## Table of elastic constant C13 and elastic constant C11 for crystals that contain antimony

For each of 13 crystals that contain antimony, the table gives elastic constant C13 and elastic constant C11. The values come from calculations with PBEsol, carried out in the unnamed code.

| crystal | C13 (GPa) | C11 (GPa) |
|---|---|---|
| Y3Sc2InSb6 (P3m1) | 52.7 | 104 |
| In3SbP2 (I-4m2) | 44.5 | 97 |
| ThSbS (P4/nmm) | 47.0 | 145 |
| Ga2SbP (I-42d) | 47.5 | 105 |
| In4CdSb4S (R3m) | 26.1 | 74 |
| Gd4BiSbN4 (P4/mmm) | 39.2 | 88 |
| Ba2Ag2SbP (P-6m2) | 28.7 | 108 |
| SrSb2O6 (P-31m) | 51.5 | 224 |
| Ba2GaSbO6 (P4/mmm) | 87.8 | 283 |
| BaZnPdSb2 (P4/nmm) | 54.1 | 94 |
| Al2GaIn2Sb5 (R3m) | 26.7 | 84 |
| Si3Sb4 (P6_3/m) | 32.7 | 48 |
| LiMgSb (P4/nmm) | 22.7 | 80 |

Where the elastic constant C13 is higher, the elastic constant C11 is mostly higher as well. An exception is BaZnPdSb2: its elastic constant C13 is higher than that of ThSbS (54.1 GPa against 47.0 GPa), but its elastic constant C11 is lower (94 GPa against 145 GPa). Among the 3 crystals that contain barium, the elastic constant C11 averages 162 GPa. The other crystals average 105 GPa.